**Density, Young's modulus and bulk modulus of crystals that contain lanthanum**

The table lists the density, Young's modulus and bulk modulus of 8 crystals that contain lanthanum, all calculated with LDA in Quantum ESPRESSO 7.5.

| crystal | density (g/cm³) | Young's modulus (GPa) | bulk modulus (GPa) |
|---|---|---|---|
| La4As3P (Pm-3m) | 6.127 | 112.2 | 77 |
| La4SbAs3 (Pm-3m) | 6.416 | 101.4 | 71 |
| La4Sb3As (Pm-3m) | 6.538 | 88.8 | 64 |
| LaSc3N (Pm-3m) | 5.104 | 86.5 | 86 |
| LaH2 (fluorite) | 5.447 | 85.0 | 70 |
| LaSnPb2 (P4/mmm) | 10.176 | 75.0 | 63 |
| LaCd (CsCl type) | 7.511 | 48.5 | 56 |
| LaTl (CsCl type) | 9.797 | 41.6 | 60 |

On the whole, the Young's modulus is higher where the bulk modulus is higher, although the rule is not strict. Not every pair fits, however. Compared with La4SbAs3, LaSc3N has the higher bulk modulus, 86 GPa against 71 GPa, and still its Young's modulus of 86.5 GPa is lower than the 101.4 GPa of La4SbAs3.

Since LDA usually underestimates volumes a little, the densities obtained with it are usually slightly too high.